## Crystals of space group Pnma and their calculated electronic permittivity and maximum zone-centre phonon frequency without LO shift

Calculations with VASP at the PBEsol level yielded the electronic permittivity and maximum zone-centre phonon frequency without LO shift reported below for 8 crystals of space group Pnma.

| crystal | electronic relative permittivity | max. phonon at Γ, no LO shift (cm⁻¹) |
|---|---|---|
| BaI2 | 4.616 | 109.84 |
| KNaTe | 4.512 | 171.90 |
| YbH2 | 4.803 | 1233.32 |
| MgH2 | 5.919 | 1240.35 |
| BaCO3 | 2.892 | 1505.72 |
| AlHO2 | 3.131 | 2594.48 |
| YHO2 | 3.583 | 2815.34 |
| Li2HIO | 2.879 | 3504.21 |

Of all entries, Li2HIO shows the highest maximum zone-centre phonon frequency without LO shift, 3504.21 cm⁻¹, and BaI2 the lowest, 109.84 cm⁻¹. Across the table, the electronic permittivity generally runs opposite to the maximum zone-centre phonon frequency without LO shift: where the maximum zone-centre phonon frequency without LO shift is higher, the electronic permittivity is usually lower. This trend does not hold for every pair, however. Of MgH2 and BaI2, MgH2 has the higher maximum zone-centre phonon frequency without LO shift (1240.35 cm⁻¹ against 109.84 cm⁻¹), yet its electronic permittivity (5.919) is higher than that of BaI2 (4.616). A further exception concerns YHO2 and BaCO3: although YHO2 has the higher maximum zone-centre phonon frequency without LO shift (2815.34 cm⁻¹ against 1505.72 cm⁻¹), its electronic permittivity of 3.583 is higher than the 2.892 found for BaCO3. The 4 crystals that contain oxygen have a mean maximum zone-centre phonon frequency without LO shift of 2604.94 cm⁻¹, while the remaining ones average 688.85 cm⁻¹.